Sheets that contain germanium: mean nearest-neighbour distance and minimum direct gap

All 10 sheets that contain germanium in the table were run through VASP with r2SCAN+rVV10 to obtain their mean nearest-neighbour distance and minimum direct gap.

| crystal | form | mean nearest-neighbour distance (Å) | minimum direct gap (eV) |
|---|---|---|---|
| GeI2 | 2 layers | 3.0040 | 2.522 |
| GeSe | 3 layers | 2.5470 | 1.300 |
| Ge4TeSe3 | 2 layers | 2.5607 | 1.206 |
| GeSn2Se6 | single layer | 2.6044 | 1.147 |
| Sc2Ge2Se5 | 2 layers | 2.7090 | 1.008 |
| Ge2Sb2Se5 | single layer | 2.7867 | 0.775 |
| Ge2Sb2S5 | single layer | 2.6700 | 0.773 |
| GeSnTeSe | 3 layers | 2.6683 | 0.640 |
| GeSb2Te4 | single layer | 2.9632 | 0.620 |
| GeSb2S4 | single layer | 2.6389 | 0.538 |

GeI2 has the largest minimum direct gap of the set, 2.522 eV, while the smallest minimum direct gap is that of GeSb2S4, 0.538 eV. For this set, mean nearest-neighbour distance shows no obvious dependence on minimum direct gap. Those that contain antimony, 4 in number, average a minimum direct gap of 0.676 eV. For the other crystals the mean is 1.304 eV.